## Crystals of space group C222 that contain tin: calculated lattice parameter c, lattice parameter b and volume per atom

What follows is a table of 8 crystals of space group C222 that contain tin with their lattice parameter c, lattice parameter b and volume per atom. None of the values is measured. All were calculated at the vdW-DF-cx level using SIESTA 5.4.2.

| crystal | c (Å) | b (Å) | volume per atom (Å³) |
|---|---|---|---|
| Si2SnO6 | 5.883 | 9.327 | 16.12 |
| NiCuSn8 | 6.349 | 11.673 | 23.55 |
| NiPdSn8 | 6.375 | 11.597 | 23.70 |
| CoAuSn8 | 6.443 | 11.522 | 24.08 |
| CoAgSn8 | 6.446 | 11.541 | 24.25 |
| NiAuSn8 | 6.496 | 11.571 | 24.36 |
| NiAgSn8 | 6.501 | 11.589 | 24.48 |
| CuAuSn8 | 6.550 | 11.719 | 25.02 |

The order by lattice parameter c and the order by volume per atom coincide completely for these crystals. Averaged over the 3 crystals that contain gold, the lattice parameter c comes to 6.496 Å. For the remaining crystals the mean is 6.311 Å. The largest lattice parameter c in the table belongs to CuAuSn8, at 6.550 Å, and the smallest to Si2SnO6, at 5.883 Å. With one element exchanged for its heavier group partner each time, the lattice parameter c changes without a consistent direction: NiCuSn8 6.349 Å, NiAgSn8 6.501 Å, NiAuSn8 6.496 Å.